Crystals of space group Pm that contain phosphorus: band gaps

I used GPAW with MS2 to calculate the band gaps of 10 crystals of space group Pm that contain phosphorus, and the table lists the results. I took the structures from an earlier relaxation with PBE. The mean atomic mass is fixed by the formula of each crystal and is therefore not a calculated result.

```json
[
  {"crystal": "In4Sb2AsP", "mean atomic mass (u)": 101, "band gap (eV)": 0.000},
  {"crystal": "Ga2In2Sb2AsP", "mean atomic mass (u)": 90, "band gap (eV)": 0.000},
  {"crystal": "Ga3In3SbP5", "mean atomic mass (u)": 69, "band gap (eV)": 0.330},
  {"crystal": "Ga4SbAs2P", "mean atomic mass (u)": 73, "band gap (eV)": 0.355},
  {"crystal": "Al3InAs2P2", "mean atomic mass (u)": 51, "band gap (eV)": 1.323},
  {"crystal": "AlGa5As3P3", "mean atomic mass (u)": 58, "band gap (eV)": 1.459},
  {"crystal": "AlGa5As5P", "mean atomic mass (u)": 65, "band gap (eV)": 1.021},
  {"crystal": "B4Sb2AsP", "mean atomic mass (u)": 49, "band gap (eV)": 0.791},
  {"crystal": "Al4PN3", "mean atomic mass (u)": 23, "band gap (eV)": 0.867},
  {"crystal": "AlGaBiP", "mean atomic mass (u)": 84, "band gap (eV)": 0.000}
]
```

Of the crystals in the table, 5 contain antimony. Their mean band gap is 0.295 eV, compared with 0.934 eV for the remaining ones. As a tendency, the band gap and the mean atomic mass run in opposite directions: the crystals whose band gap is larger mostly have a mean atomic mass that is lower. Compared with Al4PN3, AlGa5As3P3 has a larger band gap, 1.459 eV against 0.867 eV. Its mean atomic mass, however, is higher: 58 u for AlGa5As3P3 and 23 u for Al4PN3.